Maximum atomic spin moment and volume per atom of crystals that contain scandium

Here we list 12 crystals that contain scandium together with their maximum atomic spin moment and volume per atom. The values are results of PBE calculations that we run in VASP 6.6.1.

| crystal | max. spin moment of an atom (μB) | volume per atom (Å³) |
|---|---|---|
| Sc2Ga8Co (P4/mmm) | 0.0 | 16.79 |
| Sc11Co3Ir (Fm-3m) | 0.0 | 19.38 |
| ScMn2CuS4 (P4/mmm) | 1.3 | 16.11 |
| Sc3Ni4Ge4 (Immm) | 0.0 | 15.23 |
| ScCo6P4 (P-6m2) | 0.0 | 11.46 |
| Sc2Al3Ni4C3 (Cmcm) | 0.0 | 12.16 |
| ScFePd (Imma) | 2.4 | 16.13 |
| Sc2Ni2PtSi2 (Pbam) | 0.0 | 14.80 |
| ScNiAu2O4 (P-3m1) | 0.9 | 12.98 |
| Sc5Cr2C7 (Cmmm) | 0.0 | 11.77 |
| ScAl2Fe4Ni5 (P4/mmm) | 2.4 | 12.22 |
| ScCoSi (Pnma) | 0.0 | 14.64 |

The table places Sc11Co3Ir at one end of the volume per atom range, with 19.38 Å³, and ScCo6P4 at the other, with 11.46 Å³. The maximum atomic spin moment does not follow the volume per atom in any clear way here.